**Computed band gap, density of states near the Fermi level and surface energy for films that contain zinc**

The table below lists the band gap, density of states near the Fermi level and surface energy of 8 films that contain zinc, calculated with PBEsol in Quantum ESPRESSO 7.5.

```
crystal,crystal structure,film,band gap (eV),DOS within 0.2 eV of the Fermi level (states/eV per atom),surface energy (J/m²)
ZnCoRuGe(110),F-43m,6.2 Å,0.00,0.99,1.818
ZnCoTe2(10-10),P-3m1,14.5 Å,0.00,0.60,0.391
MnZn(110),CsCl type,8.3 Å,0.00,0.91,1.861
MnZnO2(11-20),P-6m2,5.3 Å,0.00,0.18,0.902
ZnAlPd4(100),Pmn2_1,6.1 Å,0.00,0.44,1.772
Zr4ZnPt(100),C2/m,5.4 Å,0.00,1.47,2.162
MgZn2(10-10),P6_3/mmc,4.5 Å,0.00,0.34,0.969
Zn2Al3(001),Immm,14.1 Å,0.00,0.35,1.035
```

- As a rule, though with some exceptions, the density of states near the Fermi level is higher for crystals whose surface energy is higher.
- Against this tendency, the density of states near the Fermi level of MgZn2(10-10) is lower than that of ZnCoTe2(10-10), 0.34 states/eV per atom as opposed to 0.60 states/eV per atom, even though MgZn2(10-10) has the higher surface energy of the two (0.969 J/m² as opposed to 0.391 J/m²).
- Of the crystals listed, Zr4ZnPt(100) has the highest surface energy, at 2.162 J/m², and ZnCoTe2(10-10) has the lowest, at 0.391 J/m².